# Crystals of space group Cmme: band gap on the k-point mesh and volume per atom

This record gives calculated band gap on the k-point mesh and volume per atom for 17 crystals of space group Cmme. The calculations were run in VASP with PBE+U. Gaps under 0.1 eV are given as zero.

| crystal | gap on the k-point mesh (eV) | volume per atom (Å³) |
|---|---|---|
| LaMnSi2O7 | 1.61 | 11.86 |
| Ca2CoO3F | 0.69 | 12.62 |
| MgCrB3O7 | 3.57 | 8.69 |
| KLaCrO4 | 0.72 | 14.16 |
| CrCdB3O7 | 2.58 | 9.02 |
| ScMnGe2O7 | 1.82 | 11.03 |
| GdFeGe2O7 | 1.96 | 11.89 |
| GdMnGe2O7 | 1.38 | 11.92 |
| NaDyCrO4 | 0.55 | 12.27 |
| LaCrSi2O7 | 1.10 | 11.72 |
| LuCoSi2O7 | 0.53 | 10.37 |
| SmFeB3O7 | 2.98 | 9.28 |
| MnBiF6 | 1.60 | 13.66 |
| GdZnAlAu2 | 0.00 | 20.18 |
| YCoGe2O7 | 0.71 | 11.37 |
| LaVSn2O7 | 0.98 | 13.44 |
| VPbB3O7 | 1.98 | 9.68 |

Crystals with a larger band gap on the k-point mesh generally had a smaller volume per atom. The trend did not hold for MnBiF6 compared with LuCoSi2O7. Although MnBiF6 had the larger band gap on the k-point mesh (1.60 eV versus 0.53 eV), its volume per atom (13.66 Å³) was larger than that of LuCoSi2O7 (10.37 Å³). Another departure from the tendency was recorded for GdMnGe2O7 against YCoGe2O7. Although GdMnGe2O7 had the larger band gap on the k-point mesh of the two (1.38 eV versus 0.71 eV), its volume per atom was larger than that of YCoGe2O7 (11.92 Å³ versus 11.37 Å³).